### Minimum direct gap, electron affinity and ionisation energy for a set of films that contain oxygen

Table contents: minimum direct gap, electron affinity and ionisation energy of 7 films that contain oxygen, from PBE calculations performed with CP2K 2026.2. Geometries were taken from a preceding PBEsol relaxation.

```
crystal         crystal structure                   film  minimum direct gap (eV)  electron affinity (eV)  ionisation energy (eV)
ZrHfO4(010)                  Pmmn                  5.4 Å                     2.59                    2.24                   4.829
ZrSeO(001)                  P2_13                 11.6 Å                     1.60                    3.03                   4.503
YNbO4(010)                   C2/c                 16.4 Å                     3.38                    3.72                   7.050
TiO2(001)                I4_1/amd                  9.6 Å                     1.80                    4.78                   6.209
Sc2TaNbO8(001)               Immm                 10.3 Å                     2.13                    4.87                   6.998
ZnWO4(001)                   P2/c                  7.4 Å                     2.15                    5.45                   7.586
GeSnO4(010)                     –  7 Å, O at the surface                     1.10                    6.32                   7.349
```

The ionisation energy ranges from 4.503 eV for ZrSeO(001) to 7.586 eV for ZnWO4(001). Crystals with a higher ionisation energy tend to have a larger electron affinity. ZrHfO4(010) deviates from this trend: its ionisation energy (4.829 eV) exceeds that of ZrSeO(001) (4.503 eV), yet its electron affinity (2.24 eV) is smaller than that of ZrSeO(001) (3.03 eV).